In the table below are the minimum direct gap and minimum optical phonon frequency of 6 crystals that contain fluorine. These values were not taken from elsewhere but calculated by us with revPBE in SIESTA.

| crystal | structure | minimum direct gap (eV) | min. optical phonon at Γ (cm⁻¹) |
|---|---|---|---|
| CsNaF2 | R-3m | 5.57 | 85 |
| MgF2 | P4_2/mnm | 6.61 | 85 |
| MgZnF4 | Cmmm | 5.19 | 67 |
| ZnF2 | P4_2/mnm | 4.10 | 45 |
| CdF2 | P4_2/mnm | 3.13 | -30 |
| Na2YAuF6 | Fm-3m | 1.40 | -153 |

The table suggests that a larger minimum direct gap goes, more often than not, with a higher minimum optical phonon frequency.

Negative entries in this table of phonon frequencies should be read as imaginary frequencies. Their presence shows that the structure cannot remain stable in this form.